Calculated volume per atom and density for crystals that contain oxygen

This table holds calculated volume per atom and density for 12 crystals that contain oxygen. The method was r2SCAN, and the unnamed program.

```
crystal	structure	volume per atom (Å³)	density (g/cm³)
Hf3GeO8	P312	26.66	3.8
MgCd7O8	P3m1	15.77	6.2
MgHgO2	P3m1	14.38	7.4
WO3	P4/ncc	13.53	7.1
YGaIn2O6	P-6m2	13.11	6.1
ZrGeO4	C2/m	13.00	4.8
HfTiGe2O6	P4/mmm	12.58	6.2
LaHfAlPbO6	F-43m	12.34	8.7
HfNbW2O8	P2/m	11.70	9.1
ZrTiO4	P2_1/c	11.58	4.9
TaNbVWO8	Imm2	11.04	8.0
MgZn3SiSnO8	R3m	10.57	5.6
```

The density ranges from 3.8 g/cm³ for Hf3GeO8 to 9.1 g/cm³ for HfNbW2O8. The density does not follow the volume per atom in any evident way here.

Density is the mean atomic mass divided by the volume per atom. With the mass in u and the volume in Å³, multiplying by 1.6605 gives the density in g/cm³. Although HfTiGe2O6 and LaHfAlPbO6 are close in volume per atom, at 12.58 Å³ and 12.34 Å³, their density is 6.2 g/cm³ and 8.7 g/cm³ respectively. The mean density is 8.1 g/cm³ among the 3 crystals that contain tungsten and 6.0 g/cm³ among the remainder.